Listed below are the gap between filled and empty levels and change in volume per atom of 13 point defects in crystals that contain germanium, as calculated using HSE06 and the unnamed code.

\begin{tabular}{lrrrr}
\hline
crystal & crystal structure & defect & gap between filled and empty levels (eV) & change in volume (\%) \\
\hline
MgGeN2 & Pna2\_1 & P-doped, cell of 32 atoms & 3.41 & 4.341 \\
CaTiGeO5 & C2/c & Pb-doped, cell of 32 atoms & 3.61 & 3.580 \\
GeO2 & rutile & 6.25\% Pb & 3.39 & 2.862 \\
Mg2GeO4 & spinel & S-doped, cell of 56 atoms & 3.85 & 2.696 \\
Ga4GeO8 & C2/m & Se-doped, cell of 39 atoms & 3.40 & 2.084 \\
ZnCu2GeTe4 & I-4 & Cd-doped, cell of 32 atoms & 0.69 & 1.384 \\
CuAgHgGeTe4 & I-4 & In-doped, cell of 32 atoms & 0.00 & 1.207 \\
CaGe2O5 & Pbam & B-doped, cell of 32 atoms & 2.01 & 1.134 \\
GeSe2 & I-42d & Sn-doped, cell of 48 atoms & 1.88 & 0.161 \\
MgGeP2 & I-42d & 10\% Ag & 0.23 & -0.403 \\
GeS2 & I-42d & Si-doped, cell of 48 atoms & 3.80 & -0.535 \\
CdCu2GeS4 & Pmn2\_1 & Ga-doped, cell of 32 atoms & 0.00 & -0.618 \\
In2Ge2O7 & C2/m & 25\% Si & 4.07 & -2.098 \\
\hline
\end{tabular}

The change in volume per atom is largest for P-doped MgGeN2 (4.341 %) and smallest for In2Ge2O7 with 25% Si (-2.098 %). In the present data, the gap between filled and empty levels gives no reliable indication of the change in volume per atom. For S-doped Mg2GeO4 and Si-doped GeS2, the gap between filled and empty levels is almost equal (3.85 eV and 3.80 eV), but the change in volume per atom is 2.696 % and -0.535 %, respectively.